**Table of band gaps for crystals of space group P2_1/c**

The following values of band gaps were obtained from TPSS calculations in VASP for 9 crystals of space group P2_1/c. The crystal structures had been relaxed with PBE before these calculations. The mean atomic mass is not a result of the calculations, but follows directly from the formula.

```json
[
  {"crystal": "CdCoSb4", "mean atomic mass (u)": 109.7, "band gap (eV)": 0.0},
  {"crystal": "CdNiSb4", "mean atomic mass (u)": 109.7, "band gap (eV)": 0.0},
  {"crystal": "HfTaO4", "mean atomic mass (u)": 70.6, "band gap (eV)": 0.0},
  {"crystal": "HfO2", "mean atomic mass (u)": 70.2, "band gap (eV)": 4.0},
  {"crystal": "RhSi", "mean atomic mass (u)": 65.5, "band gap (eV)": 0.0},
  {"crystal": "LiLa2RuO6", "mean atomic mass (u)": 48.2, "band gap (eV)": 0.5},
  {"crystal": "GeSnO4", "mean atomic mass (u)": 42.6, "band gap (eV)": 0.9},
  {"crystal": "ZrO2", "mean atomic mass (u)": 41.1, "band gap (eV)": 3.7},
  {"crystal": "SiGeO4", "mean atomic mass (u)": 27.5, "band gap (eV)": 2.8}
]
```

Crystals with a larger band gap tend to have a lower mean atomic mass. An exception is found in HfO2 and GeSnO4: although the band gap of HfO2 is larger (4.0 eV against 0.9 eV), its mean atomic mass is higher than that of GeSnO4 (70.2 u against 42.6 u). For the 6 crystals that contain oxygen, the band gap averages 2.0 eV. The other crystals average 0.0 eV.